For 6 point defects in crystals that contain silicon, the table gives the defect formation energy, outward shift of the neighbours and maximum shift of a host atom as calculated with LAK in VASP.

| crystal | crystal structure | defect | defect formation energy (eV) | mean outward shift of neighbours (Å) | max. shift of a host atom (Å) |
|---|---|---|---|---|---|
| Si5Ge4Sn3 | P3m1 | Ge-on-Sn antisite (site 3 of 3), cell of 36 atoms | -0.356 | -0.142 | 0.1 |
| Al2Si | CdI2 type | Si vacancy, cell of 26 atoms | 0.121 | -0.115 | 0.3 |
| Si3Ge5 | P-43m | Si-on-Ge antisite (next to 4 Ge), cell of 32 atoms | -0.034 | -0.048 | 0.0 |
| Mg2Si | antifluorite | Si vacancy, cell of 47 atoms | 3.019 | -0.038 | 0.0 |
| SiGe3 | P-6m2 | Si vacancy, cell of 31 atoms | 2.962 | 0.029 | 0.3 |
| Si3Ge4Sn | P-43m | Sn-on-Si antisite, cell of 32 atoms | 0.091 | 0.182 | 0.2 |

Sorting by defect formation energy does not bring the maximum shift of a host atom into any recognisable order for this set. Defect energies in this section assume neutral defects and atoms exchanged with the pure elements.